**Overview of maximum gap near the Fermi level and maximum atomic spin moment for nitrogen-doped crystals that contain oxygen**

I've put the maximum gap near the Fermi level and maximum atomic spin moment of 12 nitrogen-doped crystals that contain oxygen into the table below. The figures come from PBE calculations run in the unnamed plane-wave code.

| crystal | crystal structure | defect | max. gap near the Fermi level (eV) | max. spin moment of an atom (μB) |
|---|---|---|---|---|
| YInO3 | R32 | N-doped, cell of 30 atoms | 1.265 | 0.65 |
| Ga3InO6 | Cm | N-doped, cell of 30 atoms | 1.342 | 0.62 |
| ZrHf3O8 | P1 | N-doped, cell of 24 atoms | 2.599 | 0.59 |
| NbBiO4 | Pnna | N-doped, cell of 48 atoms | 1.859 | 0.59 |
| Sc2GaInO6 | Cm | N-doped, cell of 30 atoms | 1.375 | 0.58 |
| MgO | I4/mmm | N-doped, +0.8% biaxial strain in the (001) plane, cell of 54 atoms | 3.580 | 0.53 |
| LuScSi2O7 | C2 | N-doped, cell of 33 atoms | 2.788 | 0.50 |
| BaBe3O4 | P-62c | N-doped, cell of 64 atoms | 3.319 | 0.50 |
| Mg2ZnO3 | P-3m1 | N-doped, cell of 24 atoms | 2.238 | 0.44 |
| V2Cd2O7 | C2/m | N-doped, cell of 33 atoms | 1.567 | 0.43 |
| MgZn3O4 | I222 | N-doped, −1.5% biaxial strain in the (100) plane, cell of 32 atoms | 0.868 | 0.42 |
| ZnO | wurtzite | N-doped, cell of 36 atoms | 0.566 | 0.29 |

The maximum gap near the Fermi level does not follow the maximum atomic spin moment in any clear way in this set. Although N-doped ZrHf3O8 and N-doped Sc2GaInO6 share nearly the same maximum atomic spin moment, 0.59 μB against 0.58 μB, the maximum gap near the Fermi level of N-doped ZrHf3O8 is 2.599 eV and that of N-doped Sc2GaInO6 is 1.375 eV, a clear difference. Averaged over the 3 crystals that contain zinc, the maximum atomic spin moment is 0.38 μB. For the others it is 0.55 μB. The maximum atomic spin moment ranges from 0.29 μB for N-doped ZnO up to 0.65 μB for N-doped YInO3.